### Table of net spin moments per atom for crystals that contain iron

These are calculated values, not measured ones: net spin moments per atom for 15 crystals that contain iron, computed with WC using FLEUR MaX-R8.1. These runs start from structures that had already been relaxed with PBEsol. Unlike the other columns, the mean atomic mass comes from the formula, not from the calculations.

```
crystal,structure,mean atomic mass (u),net moment per atom (μB)
FeCo2NiB2,Cm,42.3,0.60
Fe3C,Pnma,44.9,1.23
Fe7Ni,Cmmm,56.2,1.94
Fe2Ni,cubic Laves,56.8,1.53
Fe4Co3Ni,Cmmm,57.4,2.07
Fe2CoNi2,P4/n,57.6,1.61
MnFeCo6,P4/mmm,58.0,0.76
CeFePO,P4/nmm,60.7,0.00
Fe7CoNi5Pt,P4mm,67.0,1.65
Fe4CoNi2Pt,P4/mmm,74.3,1.65
Fe4Ni2PdPt,P4/mmm,80.3,1.61
Fe3Pt,R-3m,90.7,2.06
FeNi2Pt,P2/m,92.1,1.16
FeCoPtRh,Pmmm,103.2,1.29
FeW,Cmmm,119.8,0.00
```

Compare Fe4Co3Ni and Fe3Pt: almost equal in net spin moment per atom (2.07 μB vs. 2.06 μB), yet the mean atomic mass differs clearly (57.4 u vs. 90.7 u). I could not find a consistent link between the net spin moment per atom and the mean atomic mass in these data.